### Crystals of space group C2/m: maximum zone-centre phonon frequency without LO shift, mean nearest-neighbour distance, minimum optical phonon frequency and density

Here we have 7 crystals of space group C2/m, and for each one the maximum zone-centre phonon frequency without LO shift, mean nearest-neighbour distance, minimum optical phonon frequency and density were calculated with PBE+D3(BJ), using the unnamed plane-wave code.

| crystal | max. phonon at Γ, no LO shift (cm⁻¹) | mean nearest-neighbour distance (Å) | min. optical phonon at Γ (cm⁻¹) | density (g/cm³) |
|---|---|---|---|---|
| Ti2Cd2P3Cl3 | 368 | 2.486 | -76 | 4.24 |
| HfPt2S6 | 343 | 2.417 | -31 | 7.26 |
| As2Se3 | 241 | 2.534 | 53 | 5.61 |
| ZnCdCl4 | 238 | 2.511 | 56 | 3.81 |
| ZrHfSe4 | 237 | 2.671 | 59 | 6.66 |
| HfPt2Se6 | 230 | 2.547 | -48 | 8.77 |
| HfPt2Te6 | 175 | 2.735 | -43 | 9.31 |

If you run down the column, HfPt2Te6 has the largest mean nearest-neighbour distance at 2.735 Å, and HfPt2S6 has the smallest at 2.417 Å. On the whole, the larger the mean nearest-neighbour distance, the lower the maximum zone-centre phonon frequency without LO shift, as a rule rather than without fail. An exception is Ti2Cd2P3Cl3: its mean nearest-neighbour distance is larger than that of HfPt2S6 (2.486 Å against 2.417 Å), yet its maximum zone-centre phonon frequency without LO shift is higher (368 cm⁻¹ against 343 cm⁻¹). In HfPt2S6 2.417 Å, HfPt2Se6 2.547 Å, HfPt2Te6 2.735 Å, one element steps down its group while the rest stay put, and each step raises the mean nearest-neighbour distance. One thing to watch in this table is how imaginary frequencies are written. They show up as negative numbers, and any negative entry tells us the structure isn't stable in this form.